Calculated change in volume per atom and distance to the site's neighbours of point defects in crystals that contain copper

For 12 point defects in crystals that contain copper, the table reports the change in volume per atom and distance to the site's neighbours as calculated with HSE06 in the unnamed code.

| crystal | crystal structure | defect | change in volume (%) | mean distance to neighbours (Å) |
|---|---|---|---|---|
| Cu3Ge | P6_3/mmc | Ni-doped, cell of 24 atoms | −0.9 | 2.596 |
| YMgCu | P-62m | 11.1% Lu | −0.4 | 3.179 |
| Cu2GeSe2S | Cmc2_1 | P-doped, cell of 36 atoms | −0.2 | 2.281 |
| CaCu2O3 | Pmmn | 4.17% H | 0.5 | 1.598 |
| CuAsS | Pnma | Sn-doped, cell of 48 atoms | 0.9 | 2.593 |
| In2CuAsSe2 | I-4m2 | Sb-doped, cell of 30 atoms | 1.5 | 2.677 |
| Cu2SiS3 | Cmc2_1 | Ag-doped, cell of 36 atoms | 1.6 | 2.506 |
| AlCu | C2/m | 10% Hg | 2.5 | 2.773 |
| GaInCuAgSe4 | I-4 | Cd-doped, cell of 32 atoms | 3.2 | 2.657 |
| Sr2ZnCu2S2O2 | I4/mmm | 10% Cl | 3.7 | 3.064 |
| Cu2ZnSnS4 | I-4 | Pb-doped, cell of 32 atoms | 4.0 | 2.755 |
| InCuSe2 | I-42d | 25% W | 4.5 | 2.413 |

The change in volume per atom ranges from −0.9 % for Ni-doped Cu3Ge to 4.5 % for InCuSe2 with 25% W. In these crystals, the change in volume per atom does not follow the distance to the site's neighbours in any clear way. Among the crystals that contain indium, 3 in number, the change in volume per atom averages 3.1 %. Among the rest it averages 1.3 %.